Using the unnamed code at the PBEsol level, the elastic constant C13 and band gap were obtained for 12 crystals of space group I4_1/a. They are listed below.

| crystal | C13 (GPa) | band gap (eV) |
|---|---|---|
| BaWO4 | 43.9 | 4.70 |
| CaWO4 | 46.7 | 4.09 |
| WPbO4 | 53.2 | 3.16 |
| MgMoO4 | 78.5 | 2.39 |
| Li4PH | 18.6 | 1.09 |
| Li4AsH | 17.9 | 0.89 |
| CaWS4 | 32.2 | 0.79 |
| WPbS4 | 32.1 | 0.72 |
| NbO2 | 181.8 | 0.40 |
| WPbSe4 | 29.6 | 0.26 |
| HfGeSe4 | 50.8 | 0.00 |
| HfGeS4 | 63.5 | 0.00 |

In the series WPbO4 3.16 eV, WPbS4 0.72 eV, WPbSe4 0.26 eV, only one element changes, going down a group, and the band gap falls at each step. Across this table, the band gap gives no clear guide to the elastic constant C13. The 5 crystals that contain oxygen have a mean band gap of 2.95 eV. The others average 0.54 eV.

Bear in mind that PBEsol usually gives band gaps below the measured values.